Table of maximum atomic spin moment and maximum gap near the Fermi level for point defects in crystals that contain nitrogen

Calculations with PBEsol in GPAW 26.7.0 gave the maximum atomic spin moment and maximum gap near the Fermi level of 12 point defects in crystals that contain nitrogen, which the table reports. The crystal structures were relaxed beforehand with PBE.

\begin{tabular}{lrrrr}
\hline
crystal & crystal structure & defect & max. spin moment of an atom (μB) & max. gap near the Fermi level (eV) \\
\hline
Si2N2O & Cmc2\_1 & Sb-doped, cell of 30 atoms & 0.192 & 2.276 \\
ZnSiN2 & P3m1 & N vacancy (next to 1 Si), cell of 35 atoms & 0.141 & 0.587 \\
Al3Ga2InN6 & P3m1 & Al interstitial, cell of 49 atoms & 0.058 & 0.536 \\
Ge3N4 & Fd-3m & Al-doped, cell of 28 atoms & 0.037 & 1.916 \\
Ga5InN6 & P3m1 & Ga vacancy (site 5 of 5), cell of 35 atoms & 0.256 & 0.269 \\
NaLiSi2Ge2N6 & Cm & 16.7\% C & 0.235 & 2.405 \\
MgZnSi2N4 & P2\_1 & 12.5\% C & 0.209 & 2.459 \\
YAl3N4 & P3m1 & C-doped, cell of 32 atoms & 0.176 & 1.540 \\
LiYNCl & R3m & H interstitial, cell of 29 atoms & 0.104 & 2.962 \\
AlBN2 & – & N vacancy (next to 2 B), sheet, cell of 31 atoms & 0.065 & 1.519 \\
Zr3N2O3 & Cmc2\_1 & 25\% C & 0.217 & 1.731 \\
GaAlN2 & P3m1 & Ga vacancy (site 3 of 3), cell of 47 atoms & 0.249 & 1.114 \\
\hline
\end{tabular}

Ordering the crystals by maximum atomic spin moment gives no recognisable order in the maximum gap near the Fermi level. The maximum atomic spin moment is largest for the Ga vacancy in Ga5InN6, at 0.256 μB, and smallest for Al-doped Ge3N4, at 0.037 μB.